**Minimum direct gaps across crystals of three elements**

For 12 crystals of three elements, the minimum direct gaps were calculated with optB88-vdW, using SIESTA 5.4.2. The results are collected in the table that follows. The atomic positions and cell shapes come from a prior relaxation at the r2SCAN level. The mean atomic mass is included for reference. It depends only on the formula and not on any calculation.

```
crystal                minimum direct gap (eV)  mean atomic mass (u)
Rb2SiF6 (Fm-3m)                            7.3                    35
ScGaO3 (Pnma)                              4.3                    33
Al4CO4 (Cmc2_1)                            4.1                    20
LaTaO4 (Cmc2_1)                            3.4                    64
MgTiO3 (P4mm)                              3.2                    24
GaSnCl5 (Immm)                             2.0                    52
ZnMoN2 (P6_3/mmc)                          1.6                    47
ZrPtSn (half-Heusler)                      1.6                   135
K2PdCl4 (P4/mmm)                           1.5                    47
AlGa4As5 (Imm2)                            0.7                    68
NiPbO2 (Cmcm)                              0.6                    74
AlGa2Sb3 (Imm2)                            0.4                    89
```

A higher mean atomic mass usually goes along with a smaller minimum direct gap, although the pattern is not strict. The trend fails for LaTaO4 against ZnMoN2: LaTaO4 leads in mean atomic mass (64 u against 47 u), but its minimum direct gap is larger (3.4 eV against 1.6 eV). Among these crystals, Rb2SiF6 has the largest minimum direct gap, at 7.3 eV, and AlGa2Sb3 the smallest, at 0.4 eV.